Below are the maximum gap near the Fermi level and maximum shift of a host atom of 12 point defects in crystals that contain tellurium. Every value was computed with rev-vdW-DF2 using VASP.

```
crystal      crystal structure                                                       defect  max. gap near the Fermi level (eV)  max. shift of a host atom (Å)
GeSb2Te4                   R3m            Ge-on-Sb antisite (site 1 of 2), cell of 28 atoms                                 0.2                           0.20
Ge2SbAsTe5                P3m1         Te vacancy (next to 3 Ge and 3 Sb), cell of 35 atoms                                 0.3                           0.22
SnBiSbTe4                  R3m  Sb-on-Te antisite (next to 3 Sb and 3 Sn), cell of 28 atoms                                 0.3                           0.10
SnPb4Te2S3                 R3m                   Pb vacancy (site 1 of 4), cell of 29 atoms                                 0.4                           0.46
WMoTe2Se2                P-6m2                          Mo-on-Te antisite, cell of 24 atoms                                 0.2                           0.13
ScGe2SbTe5                P3m1           Ge-on-Te antisite (next to 6 Ge), cell of 36 atoms                                 0.4                           0.28
Sc2Ge2Te5                P-3m1           Ge-on-Te antisite (next to 6 Ge), cell of 36 atoms                                 0.4                           0.26
MoTeSe                   P-3m1                            Cu interstitial, cell of 25 atoms                                 0.3                           0.10
WMoTeSe3                  P3m1            Se-on-Te antisite (next to 3 W), cell of 36 atoms                                 0.5                           0.05
BiSb3Te3Se3                R3m                   Sb vacancy (site 3 of 3), cell of 29 atoms                                 0.3                           0.21
WMoTe4                    Pmma                            Mo interstitial, cell of 25 atoms                                 0.3                           0.48
W2TeSe3                   P3m1                             H interstitial, cell of 25 atoms                                 0.5                           0.08
```

Of all the entries, the Mo interstitial in WMoTe4 comes out with the largest maximum shift of a host atom (0.48 Å) and the Se-on-Te antisite in WMoTeSe3 with the smallest maximum shift of a host atom (0.05 Å). There is no clear trend linking the maximum shift of a host atom to the maximum gap near the Fermi level in this set. Taking only the 5 crystals that contain selenium, the mean maximum shift of a host atom is 0.11 Å. For the others it is 0.29 Å.